**Band gap, effective electron mass and density for a set of crystals of space group Pnma that contain oxygen**

I run PBE calculations in VASP for 14 crystals of space group Pnma that contain oxygen, and the table shows the resulting band gap, effective electron mass and density.

| crystal | band gap (eV) | electron mass (mₑ) | density (g/cm³) |
|---|---|---|---|
| CdSnO3 | 0.66 | 0.14 | 7.310 |
| HfTeO5 | 1.41 | 0.59 | 4.756 |
| Sc2O3 | 1.98 | 0.94 | 4.306 |
| In2SiO5 | 2.01 | 0.30 | 5.046 |
| NbAsO5 | 2.47 | 0.87 | 3.612 |
| LaInO3 | 2.72 | 0.48 | 6.924 |
| Ga2SiO5 | 3.14 | 0.34 | 4.374 |
| ZnAl2O4 | 3.17 | 0.33 | 4.489 |
| La2TiO5 | 3.33 | 2.27 | 5.367 |
| Li3AsO4 | 4.16 | 0.62 | 2.984 |
| Al2O3 | 4.32 | 0.35 | 4.027 |
| Mg2SiO4 | 4.66 | 0.40 | 3.132 |
| CaCO3 | 4.71 | 1.39 | 2.575 |
| Al2SiO5 | 4.96 | 0.41 | 3.140 |

On the whole, the density falls as the band gap rises: where the band gap is larger, the density tends to be lower. Compare La2TiO5 with Sc2O3. The band gap is 3.33 eV for La2TiO5 and 1.98 eV for Sc2O3. The density is 5.367 g/cm³ and 4.306 g/cm³. So La2TiO5 has the larger band gap and yet the higher density. Another exception comes from LaInO3 and HfTeO5. The band gap of LaInO3 is larger, at 2.72 eV compared with 1.41 eV for HfTeO5, but LaInO3 still shows a density of 6.924 g/cm³, which is higher than the 4.756 g/cm³ of HfTeO5. The density ranges from 2.575 g/cm³ for CaCO3 up to 7.310 g/cm³ for CdSnO3. With one element going down a group (Al2SiO5 3.140 g/cm³, Ga2SiO5 4.374 g/cm³, In2SiO5 5.046 g/cm³), the density rises step by step.